## Point defects in crystals that contain phosphorus, calculated distance to the site's neighbours and change in volume per atom

The table below lists the distance to the site's neighbours and change in volume per atom of 9 point defects in crystals that contain phosphorus, all calculated with PET-OMat-S in UPET.

| crystal | crystal structure | defect | mean distance to neighbours (Å) | change in volume (%) |
|---|---|---|---|---|
| GaBPN | Pmn2_1 | Mn-doped, cell of 32 atoms | 1.83 | 2.8 |
| Ga3Sb2P | P3m1 | 16.7% Hg | 2.61 | 3.0 |
| AlGa2In2P5 | I-4m2 | As-doped, cell of 50 atoms | 2.61 | 0.5 |
| In3SbP2 | P3m1 | Sn-doped, cell of 24 atoms | 2.81 | -0.3 |
| Al4Sb3P | P-43m | Te-doped, cell of 32 atoms | 2.75 | 0.0 |
| Sc3Ir2RuP3 | Amm2 | 16.7% As | 2.63 | 1.6 |
| GaBP2 | R3m | 14.3% Zn, +1.6% biaxial strain in the (0001) plane | 2.38 | 1.1 |
| SrLiIn3P4 | P-43m | 16.7% Cd | 2.66 | 0.2 |
| LiP5 | Pna2_1 | Ge-doped, cell of 24 atoms | 2.42 | 0.5 |

- Taken across the table, the crystals with the larger change in volume per atom mostly show the smaller distance to the site's neighbours.
- Compare Ga3Sb2P with 16.7% Hg and GaBP2 with 14.3% Zn. Although Ga3Sb2P with 16.7% Hg has the larger change in volume per atom (3.0 %, with 1.1 % for GaBP2 with 14.3% Zn), its distance to the site's neighbours is larger, at 2.61 Å against 2.38 Å.
- The change in volume per atom is largest for Ga3Sb2P with 16.7% Hg (3.0 %) and smallest for Sn-doped In3SbP2 (-0.3 %).
- Taking only the 4 crystals that contain gallium gives a mean change in volume per atom of 1.9 %. The rest of the table gives 0.4 %.